Calculated work function and density of states near the Fermi level for films with (111) faces

The table below lists work function and density of states near the Fermi level for 13 films with (111) faces, calculated with r2SCAN in GPAW. Before these calculations, all structures were relaxed with PBE.

| crystal | crystal structure | film | work function (eV) | DOS within 0.2 eV of the Fermi level (states/eV per atom) |
|---|---|---|---|---|
| W(111) | bcc | 7.4 Å | 4.3 | 0.9 |
| NbZn3(111) | Cu3Au type | 9.1 Å | 4.3 | 0.6 |
| Au(111) | fcc | 7.2 Å | 5.2 | 0.3 |
| Cu(111) | fcc | 12.6 Å | 4.8 | 0.3 |
| HfRh3(111) | Cu3Au type | 9.1 Å | 4.6 | 0.9 |
| Pd(111) | fcc | 9.1 Å | 5.3 | 2.2 |
| Ag(111) | – | 10 Å, Ag at the surface | 4.4 | 0.3 |
| CoSi2(111) | fluorite | 18.6 Å | 5.2 | 0.5 |
| Nb2Zn3Ir3(111) | – | 9 Å, Ir at the surface | 5.1 | 0.7 |
| Mo(111) | bcc | 7.3 Å | 4.1 | 0.9 |
| TiH2(111) | fluorite | 23.0 Å | 4.1 | 0.6 |
| Ga2Au(111) | antifluorite | 14.3 Å | 4.4 | 0.4 |
| Zr3Al(111) | – | 8 Å, Al at the surface | 4.1 | 1.7 |

Knowing the work function of a crystal here says little about its density of states near the Fermi level.